# Results for films that contain silver: surface energy and work function

With Quantum ESPRESSO, the surface energy and work function were computed at the PBE level for 13 films that contain silver, which are collected in the following table.

```
crystal          crystal structure    film  surface energy (J/m²)  work function (eV)
In4CuAg(100)                  I422  10.3 Å                   0.55               3.890
BaAgO2(001)                   Cmcm   6.6 Å                   0.57               3.587
LiAg(110)                CsCl type  11.2 Å                   0.60               3.527
SrAg2Hg(001)                  Cmcm   3.8 Å                   0.64               4.062
InCuAgPd(11-20)               P3m1   7.6 Å                   0.64               4.298
CuAg2Sn(100)                  Pmmn   7.1 Å                   0.65               4.451
Al3Ag(001)                    P2/c  12.1 Å                   0.75               4.069
Ag2Au(0001)              CdI2 type  14.5 Å                   0.82               4.579
Al2CuAg(010)                    Cm   7.4 Å                   0.86               4.161
AgAu(11-20)                   R-3m   8.8 Å                   0.90               4.517
Ag3Au(11-20)                  R-3m   4.4 Å                   0.93               4.530
NiCu2Ag(10-10)               P-3m1   9.2 Å                   0.99               4.720
CoAg(11-20)                WC type   5.4 Å                   1.03               4.287
```

A tendency is seen for the work function to be larger where the surface energy is higher. One deviation is found for CoAg(11-20) and Ag2Au(0001). The surface energy is 1.03 J/m² for CoAg(11-20) and 0.82 J/m² for Ag2Au(0001), while the work function is 4.287 eV and 4.579 eV, so the work function of CoAg(11-20) is smaller despite its higher surface energy. The surface energy ranges from 0.55 J/m² for In4CuAg(100) to 1.03 J/m² for CoAg(11-20).